## Summary of distance to the site's neighbours and change in volume per atom in point defects in crystals that contain zinc

PET-MAD-S 1.6 calculations in UPET give the distance to the site's neighbours and change in volume per atom shown below for 14 point defects in crystals that contain zinc.

```
crystal     crystal structure                      defect  mean distance to neighbours (Å)  change in volume (%)
ZnHgTeSe                  R3m                      25% Au                             2.67                −2.392
MgZn2CdO4                  Pm  Ga-doped, cell of 32 atoms                             1.88                −0.246
ZnCu2SiTe4              I-42m  Sb-doped, cell of 32 atoms                             2.55                −0.176
Zn5CdTe6                   Cm                      10% Li                             2.66                −0.060
ZnAlPt6                P4/mmm  Ga-doped, cell of 32 atoms                             2.76                 0.105
MgZn3O4                  P3m1                     6.25% N                             1.93                 0.213
MgZn2             cubic Laves  Hf-doped, cell of 24 atoms                             3.01                 0.593
ZnS                    P6_3mc                    6.25% Ga                             2.32                 0.648
ZnSiAs2                   R3m  Ag-doped, cell of 28 atoms                             2.49                 0.897
MgZnO2                   P3m1                     5.56% F                             2.16                 0.972
Mg2ZnCdTe4                 P1  Sb-doped, cell of 32 atoms                             3.01                 2.939
Zn3HgTe2S2               P3m1                      25% Cl                             2.56                 3.613
ZnCuO2                    R3m                      25% In                             2.06                 4.631
ZnAl4CdO8               F-43m                      25% Ge                             2.08                 5.315
```

Across these crystals, the change in volume per atom says little about the distance to the site's neighbours. ZnAl4CdO8 with 25% Ge shows the largest change in volume per atom here (5.315 %), while ZnHgTeSe with 25% Au shows the smallest (−2.392 %).